The table collects the calculated volume per atom and transverse speed of sound of 13 elemental crystals, obtained with CHGNet 0.3.0 as implemented in the chgnet package.

```json
[
  {"crystal": "Ru (fcc)", "volume per atom (Å³)": 14.0, "transverse speed of sound (km/s)": 1.91},
  {"crystal": "Rh (fcc)", "volume per atom (Å³)": 14.2, "transverse speed of sound (km/s)": 2.16},
  {"crystal": "Ir (fcc)", "volume per atom (Å³)": 14.6, "transverse speed of sound (km/s)": 1.87},
  {"crystal": "Pt (R-3m)", "volume per atom (Å³)": 15.7, "transverse speed of sound (km/s)": 1.10},
  {"crystal": "Pt (fcc)", "volume per atom (Å³)": 15.7, "transverse speed of sound (km/s)": 1.15},
  {"crystal": "Mo (bcc)", "volume per atom (Å³)": 15.9, "transverse speed of sound (km/s)": 2.19},
  {"crystal": "Al (fcc)", "volume per atom (Å³)": 16.5, "transverse speed of sound (km/s)": 1.86},
  {"crystal": "Si (R-3)", "volume per atom (Å³)": 18.5, "transverse speed of sound (km/s)": 2.15},
  {"crystal": "Si (diamond)", "volume per atom (Å³)": 20.4, "transverse speed of sound (km/s)": 4.28},
  {"crystal": "Si (I4/mmm)", "volume per atom (Å³)": 21.5, "transverse speed of sound (km/s)": 3.13},
  {"crystal": "Se (Pm-3m)", "volume per atom (Å³)": 21.8, "transverse speed of sound (km/s)": 1.41},
  {"crystal": "Zr (P6/mmm)", "volume per atom (Å³)": 23.2, "transverse speed of sound (km/s)": 1.24},
  {"crystal": "Zr (fcc)", "volume per atom (Å³)": 23.4, "transverse speed of sound (km/s)": 1.14}
]
```

The largest volume per atom in the table is found for Zr (fcc) (23.4 Å³), and the smallest volume per atom for Ru (14.0 Å³). When the crystals are compared by transverse speed of sound, no consistent pattern in the volume per atom emerges.